## Table of maximum gap near the Fermi level, substitution energy and change in volume per atom for point defects in crystals that contain oxygen

For 6 point defects in crystals that contain oxygen, the table gives the maximum gap near the Fermi level, substitution energy and change in volume per atom, all calculated in SIESTA at the PW91 level.

| crystal | crystal structure | defect | max. gap near the Fermi level (eV) | substitution energy (eV) | change in volume (%) |
|---|---|---|---|---|---|
| Na2CaOF2 | P4/mmm | Li-doped, cell of 24 atoms | 2.328 | -0.36 | -2.0 |
| WMoO6 | P4mm | V-doped, cell of 32 atoms | 0.242 | 0.41 | -0.5 |
| Ba2ZrTiO6 | Fm-3m | Pb-doped, cell of 40 atoms | 2.288 | 4.47 | -0.4 |
| ZrHf2TiO8 | Pmm2 | N-doped, cell of 24 atoms | 1.819 | 4.90 | 0.7 |
| Cd2As2O7 | C2/m | Cl-doped, cell of 33 atoms | 1.163 | 1.05 | 2.8 |
| Zn2SiO4 | I-42d | In-doped, cell of 28 atoms | 2.130 | 6.54 | 5.3 |

There is a general tendency here: the change in volume per atom is mostly larger where the substitution energy is higher. Not every pair fits. The substitution energy of Pb-doped Ba2ZrTiO6 is higher than that of Cl-doped Cd2As2O7 (4.47 eV against 1.05 eV), and still the change in volume per atom of Pb-doped Ba2ZrTiO6 is smaller (-0.4 % against 2.8 %). The largest change in volume per atom in the table belongs to In-doped Zn2SiO4, at 5.3 %, and the smallest change in volume per atom belongs to Li-doped Na2CaOF2, at -2.0 %. All defects here are neutral. Their energies refer to atoms exchanged with the pure elements.